# Maximum atomic spin moment and gap between filled and empty levels of bismuth-doped crystals

For 9 bismuth-doped crystals, the maximum atomic spin moment and gap between filled and empty levels listed here come from calculations with r2SCAN+D3(BJ), carried out in the unnamed code.

```
crystal     crystal structure                      defect  max. spin moment of an atom (μB)  gap between filled and empty levels (eV)
Ga2TeS2                I4_1md  Bi-doped, cell of 40 atoms                              0.36                                       1.1
MoS2                      R3m  Bi-doped, cell of 36 atoms                              0.22                                       0.0
Mg2SiGeN4                P2_1  Bi-doped, cell of 32 atoms                              0.12                                       0.7
GeS2                 P4_2/nmc  Bi-doped, cell of 24 atoms                              0.19                                       0.0
MgSe                rock salt  Bi-doped, cell of 54 atoms                              0.31                                       0.0
W2Mo2TeSe7                 Cm  Bi-doped, cell of 48 atoms                              0.17                                       0.1
Zr3TiO8                 P-43m  Bi-doped, cell of 48 atoms                              0.16                                       0.6
GeO2                   P3_121  Bi-doped, cell of 27 atoms                              0.26                                       0.5
HfS3                   P2_1/m  Bi-doped, cell of 32 atoms                              0.29                                       0.3
```

Comparing the gap between filled and empty levels with the maximum atomic spin moment reveals no obvious pattern among these crystals.